Calculated volume per atom, density and formation energy for crystals of space group Pm-3m

For 11 crystals of space group Pm-3m we calculated the volume per atom, density and formation energy with r2SCAN-L in VASP, and the table collects the results.

```
crystal   volume per atom (Å³)  density (g/cm³)  formation energy (eV/atom)
Al4TeS3                  19.40             3.55                     −0.3756
Al4Te3S                  23.14             4.69                     −0.2312
Cd8Cu3Pt                 21.05             8.45                      0.0054
MgCu3O4                   9.32             6.21                     −1.1885
Cd8CuPt3                 21.93             9.77                     −0.1847
Zr3TaC4                  12.51             8.34                     −0.9498
Hf3TaC4                  12.10            13.12                     −1.0354
TaNb3C4                  11.27             9.35                     −0.6626
Ti3TaC4                  10.45             7.40                     −0.9810
HfV3C4                    9.96             7.91                     −0.5634
Mg3CuO4                   9.25             4.50                     −2.3506
```

As a rough pattern, crystals with a higher formation energy also tend to have a larger volume per atom, though not every pair follows it. One pair that breaks the pattern is HfV3C4 and Hf3TaC4. The formation energy of HfV3C4 is −0.5634 eV/atom and that of Hf3TaC4 is −1.0354 eV/atom, yet the volume per atom of HfV3C4, 9.96 Å³, is smaller than the 12.10 Å³ of Hf3TaC4. Group the crystals into those that contain carbon, 5 of them, and the others. The mean volume per atom is 11.26 Å³ for the first group and 17.35 Å³ for the second.